The table lists the density, lattice parameter c, minimum direct gap and volume per atom of 6 crystals of space group R-3 that contain chlorine, calculated with rVV10 in the unnamed plane-wave code.

```
crystal   density (g/cm³)   c (Å)  minimum direct gap (eV)  volume per atom (Å³)
CrCl3               2.963  17.174                     1.95                22.187
FeCl3               2.902  17.212                     0.64                23.201
AlCl3               2.477  17.324                     5.12                22.350
ScCl3               2.447  17.460                     3.69                25.671
Cu2SnCl6            3.619  17.816                     0.23                23.375
ZrCu2Cl6            3.426  17.880                     1.58                23.209
```

As a rule, the crystals with the larger lattice parameter c are also those whose volume per atom is larger. The trend does not hold everywhere. Compared with ScCl3, ZrCu2Cl6 has a larger lattice parameter c (17.880 Å against 17.460 Å), but its volume per atom is smaller (23.209 Å³ against 25.671 Å³). The largest volume per atom in the table belongs to ScCl3 (25.671 Å³), the smallest to CrCl3 (22.187 Å³).